We computed longitudinal speed of sound, shear modulus, maximum zone-centre phonon frequency without LO shift and minimum optical phonon frequency with EAM in LAMMPS for 15 crystals that contain nickel, and the table gives the results.

| crystal | longitudinal speed of sound (km/s) | shear modulus (GPa) | max. phonon at Γ, no LO shift (cm⁻¹) | min. optical phonon at Γ (cm⁻¹) |
|---|---|---|---|---|
| Co2NiPd (Cmmm) | 5.05 | 59 | 292.1 | 94.6 |
| AlNi (R-3m) | 6.31 | 61 | 372.5 | 196.0 |
| Ni3Au (Pmmm) | 3.94 | 42 | 260.4 | 90.1 |
| CoNiCu2 (P4mm) | 5.01 | 64 | 301.2 | 132.2 |
| NiPd (P4/nmm) | 4.65 | 51 | 265.1 | 105.2 |
| CoNi3Ag4 (R3m) | 4.37 | 41 | 258.6 | 34.7 |
| Fe2Ni2AuPt3 (Pmm2) | 4.06 | 52 | 239.1 | 76.9 |
| Co5NiPd (Cm) | 5.14 | 55 | 291.3 | 96.5 |
| TiFeNi3Pt3 (P-4m2) | 4.36 | 53 | 274.9 | 90.6 |
| Ni4Pd (C2/m) | 5.03 | 62 | 278.8 | 121.2 |
| Co3Ni4Pt (P2/m) | 5.01 | 69 | 306.2 | 104.2 |
| Fe2CoNiPd2 (Amm2) | 4.86 | 51 | 259.0 | 129.8 |
| Fe3NiPdPt (P3m1) | 4.87 | 63 | 283.9 | 118.1 |
| Fe2Ni3Pt3 (Pmm2) | 4.14 | 49 | 266.2 | 71.2 |
| Fe3CoNi2 (C2/m) | 4.93 | 48 | 296.8 | 75.3 |

Of all entries, Co3Ni4Pt has the highest shear modulus, at 69 GPa, and CoNi3Ag4 the lowest, at 41 GPa. If you compare crystals two at a time, the one with the higher minimum optical phonon frequency mostly also has the higher shear modulus. The tendency does not hold for Fe2CoNiPd2 compared with Co2NiPd. Although the minimum optical phonon frequency of Fe2CoNiPd2 is higher, at 129.8 cm⁻¹ against 94.6 cm⁻¹, its shear modulus of 51 GPa is lower than the 59 GPa of Co2NiPd. With minimum optical phonon frequencies of 132.2 cm⁻¹ and 129.8 cm⁻¹, CoNiCu2 and Fe2CoNiPd2 are almost alike in this respect, yet their shear moduli differ clearly (64 GPa and 51 GPa).